**Results for films with (10-10) faces that contain selenium: surface energy and mean nearest-neighbour distance**

The surface energy and mean nearest-neighbour distance of 12 films with (10-10) faces that contain selenium were computed with UPET, using PET-MAD-S 1.6, and are shown in the following table.

| crystal | crystal structure | film | surface energy (J/m²) | mean nearest-neighbour distance (Å) |
|---|---|---|---|---|
| Bi2Se(10-10) | P-3m1 | 10.8 Å | 0.44 | 2.8986 |
| Pb4SeS3(10-10) | R-3m | 4.9 Å | 0.28 | 2.7436 |
| Cd3TeSe2(10-10) | P6_3mc | 11.4 Å | 0.26 | 2.6516 |
| GaSe(10-10) | NiAs type | 6.5 Å | 0.25 | 2.6451 |
| CdSe(10-10) | wurtzite | 18.7 Å | 0.33 | 2.6211 |
| MgSe(10-10) | wurtzite | 14.6 Å | 0.50 | 2.5332 |
| Hg2SeS(10-10) | P6_3mc | 7.5 Å | 0.23 | 2.5167 |
| Cd3Hg3TeSe2S3(10-10) | P31m | 6.4 Å | 0.27 | 2.4958 |
| ZnHgSe2(10-10) | P6_3mc | 10.8 Å | 0.28 | 2.4754 |
| ZnPbSeS(10-10) | P6_3mc | 3.4 Å | 0.29 | 2.4520 |
| MgZnSe2(10-10) | P6_3mc | 7.2 Å | 0.49 | 2.4263 |
| ZnSe(10-10) | wurtzite | 13.8 Å | 0.39 | 2.4113 |

Of the crystals in the table, Bi2Se(10-10) has the largest mean nearest-neighbour distance (2.8986 Å) and ZnSe(10-10) the smallest (2.4113 Å). For this set of crystals, the mean nearest-neighbour distance and the surface energy appear to vary independently of each other. MgSe(10-10) and Hg2SeS(10-10) have nearly the same mean nearest-neighbour distance (2.5332 Å and 2.5167 Å) but clearly different surface energy (0.50 J/m² and 0.23 J/m²).